## Results for crystals that contain chlorine, mean nearest-neighbour distance and density

What follows is a table of mean nearest-neighbour distance and density for 14 crystals that contain chlorine, computed with PBE in CP2K. Unlike the other columns, the mean atomic mass follows from the formula alone.

| crystal | mean atomic mass (u) | mean nearest-neighbour distance (Å) | density (g/cm³) |
|---|---|---|---|
| ZnCl2 (I-42d) | 45.43 | 2.3053 | 2.6 |
| Sc3C2Cl (P-3m1) | 32.39 | 2.3550 | 3.6 |
| Bi3SbAsClO4 (Cm) | 92.31 | 2.3961 | 7.7 |
| Ba2Hf2N3Cl3 (P-4m2) | 78.00 | 2.4619 | 6.1 |
| MnClF (half-Heusler) | 36.46 | 2.5314 | 3.6 |
| In7CCl12 (R-3) | 62.06 | 2.6106 | 3.7 |
| CsRbHfCl6 (F-43m) | 67.73 | 2.7468 | 3.4 |
| Cs2HfWCl6 (P-3m1) | 84.09 | 2.7657 | 4.8 |
| CuAg2Br2Cl (P3m1) | 79.09 | 2.7673 | 5.9 |
| La2BiClF2 (P4mm) | 93.37 | 2.7750 | 6.6 |
| NaCl (P6_3/mmc) | 29.22 | 2.7842 | 1.7 |
| CsPbCl3 (R3m) | 89.29 | 3.0956 | 3.9 |
| TlCl (rock salt) | 119.91 | 3.2716 | 5.7 |
| CsCl (rock salt) | 84.18 | 3.5562 | 3.1 |

For NaCl the density is 1.7 g/cm³, the lowest in the set, whereas Bi3SbAsClO4 reaches 7.7 g/cm³, the highest. Mostly, the crystals with a higher mean atomic mass also show a higher density. CsPbCl3 goes against this: its mean atomic mass is higher than that of Ba2Hf2N3Cl3 (89.29 u against 78.00 u), yet its density is lower, 3.9 g/cm³ against 6.1 g/cm³. With 37.670 Å³ per atom against 21.381 Å³, the atoms of CsPbCl3 are spread out more than those of Ba2Hf2N3Cl3. That explains why CsPbCl3 is the less dense crystal even though its atoms are heavier.